Crystals of four elements compared by density, maximum zone-centre phonon frequency without LO shift and minimum optical phonon frequency

Using UPET at the PET-OMat-S level, we computed the density, maximum zone-centre phonon frequency without LO shift and minimum optical phonon frequency of 18 crystals of four elements. The table collects these results.

```
crystal      structure  density (g/cm³)  max. phonon at Γ, no LO shift (cm⁻¹)  min. optical phonon at Γ (cm⁻¹)
Sr2SiCO6           R32             3.27                                1348.7                             60.7
Fe2BiSbO6           Cm             6.23                                 685.5                             29.3
TaCo2Ru2W         Imm2            13.72                                 351.0                            -99.5
Mn2GaTlCo4        R-3m            10.15                                 255.4                             98.9
Ti2TaWN2          P4mm            10.79                                 544.0                             74.0
AlBBiAs           P3m1             6.29                                 673.5                             42.4
HfTi2RuO8         P422             6.91                                 694.0                            120.2
Ge4SnTe2S3        I4mm             4.92                                 281.1                           -131.5
Ta4Co4NiRu      P4/mmm            13.25                                 208.1                             52.9
ZnHg2SeS2         P3m1             6.54                                 271.5                             24.7
Si6Ge7Sn2C        P3m1             4.34                                 694.7                             18.1
InGeBiSe4        I-4m2             6.32                                 143.0                           -111.7
CrCd2NiPt2         R3m            10.08                                 168.8                             26.6
NaZr2FeO6         Amm2             4.12                                 794.5                            -77.8
La2Sc2InN5        C2/m             6.25                                 548.7                           -142.4
Si4GeSn2C           Pm             4.21                                 616.6                             54.9
Ti2Al3AgRu4       P4mm             7.83                                 371.1                             64.1
GeSn2Te2Se        P3m1             5.94                                 157.4                             43.4
```

- The minimum optical phonon frequency ranges from -142.4 cm⁻¹ for La2Sc2InN5 to 120.2 cm⁻¹ for HfTi2RuO8.
- In this table the density and the minimum optical phonon frequency show no clear relation to each other.
- Compare AlBBiAs and La2Sc2InN5. The density hardly differs (6.29 g/cm³ against 6.25 g/cm³), while the minimum optical phonon frequency differs clearly (42.4 cm⁻¹ against -142.4 cm⁻¹).
- Averaged over the 3 crystals that contain titanium, the minimum optical phonon frequency is 86.1 cm⁻¹. For the remaining crystals the average is -7.4 cm⁻¹.

The phonon frequencies listed here include negative numbers. These should be read as imaginary frequencies, which mean that this form of the structure is not stable.